## Point defects in crystals that contain strontium and their calculated density of states near the Fermi level and substitution energy

For 10 point defects in crystals that contain strontium we calculated the density of states near the Fermi level and substitution energy with PBE in GPAW 26.7.0, and the table collects the results.

| crystal | crystal structure | defect | DOS within 0.4 eV of the Fermi level (states/eV per atom) | substitution energy (eV) |
|---|---|---|---|---|
| SrNb2PbO6 | P4/mmm | Bi-doped, cell of 40 atoms | 0.399 | 2.03 |
| SrAl4 | I4/mmm | Zr-doped, cell of 25 atoms | 0.438 | 1.87 |
| SrCuP | P6_3/mmc | Si-doped, cell of 24 atoms | 0.160 | 1.41 |
| SrZrGa4Pd4 | P4mm | Ag-doped, cell of 30 atoms | 0.584 | 1.04 |
| SrPt2 | cubic Laves | Au-doped, cell of 24 atoms | 0.569 | 0.38 |
| SrAl2Si2 | P-3m1 | Ba-doped, cell of 30 atoms | 0.152 | 0.17 |
| SrZnPdSi2 | I-4m2 | Au-doped, cell of 25 atoms | 0.346 | −0.36 |
| SrGa2 | P6/mmm | La-doped, cell of 24 atoms | 0.481 | −0.43 |
| SrAg2Si2 | I4/mmm | As-doped, cell of 25 atoms | 0.297 | −0.62 |
| SrCu2Sb2 | Cmme | Pd-doped, cell of 30 atoms | 0.313 | −0.78 |

Knowing the density of states near the Fermi level of a crystal here doesn't let you guess its substitution energy. There is no clear pattern between them.

All defects here are neutral. Their energies assume that atoms are exchanged with the pure elements.